### Calculated surface energy and density of states near the Fermi level of films with (010) faces that contain carbon

The table below lists the surface energy and density of states near the Fermi level of 9 films with (010) faces that contain carbon, as calculated with PBEsol in the unnamed plane-wave code.

| crystal | crystal structure | film | surface energy (J/m²) | DOS within 0.2 eV of the Fermi level (states/eV per atom) |
|---|---|---|---|---|
| Si7C(010) | Cm | 5.4 Å | 1.24 | 0.21 |
| Hf2TiC3(010) | Cmmm | 20.3 Å | 1.93 | 0.13 |
| HfTa2Nb2C5(010) | Cm | 4.5 Å | 1.97 | 0.33 |
| Ti2SiC(010) | Pmc2_1 | 4.7 Å | 2.34 | 0.88 |
| Ti3NbCN3(010) | Cm | 7.5 Å | 3.12 | 0.48 |
| Nb2WCN2(010) | Amm2 | 5.9 Å | 3.13 | 0.52 |
| TiNbCN(010) | C2/m | 6.1 Å | 3.16 | 0.46 |
| TaV2MoC4(010) | C2/m | 7.5 Å | 3.30 | 0.60 |
| W2C(010) | Pbcn | 12.1 Å | 3.51 | 0.54 |

The surface energy ranges from 1.24 J/m² for Si7C(010) to 3.51 J/m² for W2C(010). A tendency can be seen in the table: where the surface energy is higher, the density of states near the Fermi level is usually higher too. An exception to this is found in TiNbCN(010) and Ti2SiC(010). The surface energy of TiNbCN(010) is higher (3.16 J/m² against 2.34 J/m²), yet its density of states near the Fermi level is lower, at 0.46 states/eV per atom compared with 0.88 states/eV per atom.